**Mean nearest-neighbour distance and effective hole mass for a set of crystals that contain magnesium**

Set out below are the mean nearest-neighbour distance and effective hole mass of 16 crystals that contain magnesium. Every value was calculated with CP2K, using PBE+D3(BJ).

| crystal | structure | mean nearest-neighbour distance (Å) | hole mass (mₑ) |
|---|---|---|---|
| MgZn2CdSe4 | Cm | 2.50 | 0.292 |
| Mg3As2 | P-3m1 | 2.67 | 0.158 |
| Mg4ZnSe5 | I4/m | 2.70 | 0.600 |
| MgZn3Si4N8 | P1 | 1.82 | 1.127 |
| Mg2GeSnO4 | Pm | 2.02 | 1.027 |
| MgZn2Cd2S5 | R3m | 2.41 | 0.496 |
| MgHgS2 | P-4m2 | 2.49 | 0.343 |
| MgZnSn2O6 | R3 | 2.05 | 2.152 |
| MgZn2Cd2Te5 | R3m | 2.72 | 0.215 |
| MgSnO2 | Imma | 2.08 | 0.589 |
| MgZn3CdO5 | Cm | 2.01 | 0.528 |
| Lu4MgHgS8 | F-43m | 2.56 | 0.422 |
| MgO | rock salt | 2.12 | 0.860 |
| Mg3SbAs | C2/m | 2.72 | 0.160 |
| MgTe | zinc blende | 2.80 | 0.384 |
| MgGeO2 | P2_1/m | 1.96 | 0.977 |

Taken as a whole, the table shows the effective hole mass decreasing as the mean nearest-neighbour distance increases, albeit not in every case. The tendency does not hold for Mg4ZnSe5 and MgHgS2. Although the mean nearest-neighbour distance of Mg4ZnSe5 is larger (2.70 Å as against 2.49 Å), its effective hole mass of 0.600 mₑ is larger than the 0.343 mₑ of MgHgS2.